Overview of the formation energy, density and mean nearest-neighbour distance of crystals that contain lead

For 20 crystals that contain lead, I calculated the formation energy, density and mean nearest-neighbour distance with MACE-MPA-0 as implemented in MACE. The results are collected in the following table. Note on the mean atomic mass: it follows from the formula and does not depend on the calculations.

```
crystal        structure  formation energy (eV/atom)  density (g/cm³)  mean atomic mass (u)  mean nearest-neighbour distance (Å)
SrPbS2O8          Pmc2_1                      −2.014            4.916                    41                                1.665
Si2PbN4               Cc                      −0.217            6.266                    46                                1.799
TiNbPb2O6           P4mm                      −2.269            7.831                    65                                2.053
BaAl2PbO6            R32                      −2.326            7.028                    49                                2.054
HfTiPb2O6           P4mm                      −2.596            8.761                    74                                2.063
RuSnPb2O6           Pmm2                      −1.275            8.849                    73                                2.134
HfPbO3              P4mm                      −2.728            9.877                    87                                2.159
Ca2RuPbO6         P4/mmm                      −1.660            5.821                    48                                2.165
BaNb2PbO6         P4/mmm                      −2.495            7.344                    63                                2.237
SnPbBiSbCl2O4         Cm                      −1.431            6.628                    79                                2.431
CuAuSn4Pb4            C2                      −0.004            9.497                   156                                2.856
Sn4Pb              I-4m2                       0.075            6.099                   136                                2.877
ZnPb2Te3          I4/mmm                      −0.294            7.346                   144                                2.908
PbSnS2              R-3m                      −0.469            6.185                    98                                2.954
HgPb3Se4            R-3m                      −0.436            8.283                   142                                3.039
Sn9Pb                 C2                       0.038            7.312                   128                                3.075
Pb8TeSe6S           P2/m                      −0.544            7.792                   143                                3.102
Pb4Te2SeS           C2/m                      −0.485            7.748                   149                                3.118
SnPbTe2             R-3m                      −0.368            7.067                   145                                3.228
TlPbI3              Cmcm                      −0.816            6.008                   158                                3.319
```

The mean nearest-neighbour distance and the mean atomic mass mostly rise together in this table: a larger mean nearest-neighbour distance usually goes with a higher mean atomic mass. For Sn9Pb and CuAuSn4Pb4, the trend is reversed: Sn9Pb has the larger mean nearest-neighbour distance of the two (3.075 Å and 2.856 Å), but the mean atomic mass of Sn9Pb (128 u) is lower than that of CuAuSn4Pb4 (156 u). TlPbI3 has the largest mean nearest-neighbour distance in the table, at 3.319 Å, while the smallest mean nearest-neighbour distance, 1.665 Å, belongs to SrPbS2O8.